### A survey of crystals that contain indium by calculated density, formation energy and mean nearest-neighbour distance

Calculations with rev-vdW-DF2 in Quantum ESPRESSO 7.5 supply the density, formation energy and mean nearest-neighbour distance of the 12 crystals that contain indium gathered in the following table. Only the mean atomic mass was not calculated, since it follows directly from the formula.

| crystal | structure | density (g/cm³) | formation energy (eV/atom) | mean nearest-neighbour distance (Å) | mean atomic mass (u) |
|---|---|---|---|---|---|
| InB3P2N2 | P-6m2 | 3.25 | 0.543 | 1.87 | 29.65 |
| InGe2SbTe5 | P-3m1 | 6.31 | -0.135 | 2.93 | 113.32 |
| InSiTe3 | P-31m | 5.58 | -0.187 | 2.59 | 105.14 |
| In2PBr | P-6m2 | 3.92 | -0.220 | 2.73 | 85.13 |
| InAlN2 | Pmma | 4.16 | -0.237 | 1.87 | 42.45 |
| Ga3In5Te8 | P3m1 | 5.52 | -0.288 | 2.74 | 112.75 |
| GaInGe2Se5 | P3m1 | 5.76 | -0.360 | 2.69 | 80.52 |
| In2TeSe | P3m1 | 5.51 | -0.377 | 2.77 | 109.05 |
| NbIn3P2Cl2 | Fmm2 | 4.70 | -0.404 | 2.56 | 71.28 |
| ScInGe2Te5 | P3m1 | 6.00 | -0.439 | 2.91 | 104.78 |
| AlInSe2 | Cm | 4.57 | -0.649 | 2.49 | 74.94 |
| Zn3In2S6 | P3m1 | 4.31 | -0.737 | 2.38 | 56.19 |

Crystals with a higher density mostly have a larger mean nearest-neighbour distance as well. One exception is GaInGe2Se5: its density is higher than that of In2TeSe (5.76 g/cm³ against 5.51 g/cm³), yet its mean nearest-neighbour distance, 2.69 Å, is smaller than that of In2TeSe, 2.77 Å. Across the table, the density is highest for InGe2SbTe5 (6.31 g/cm³) and lowest for InB3P2N2 (3.25 g/cm³).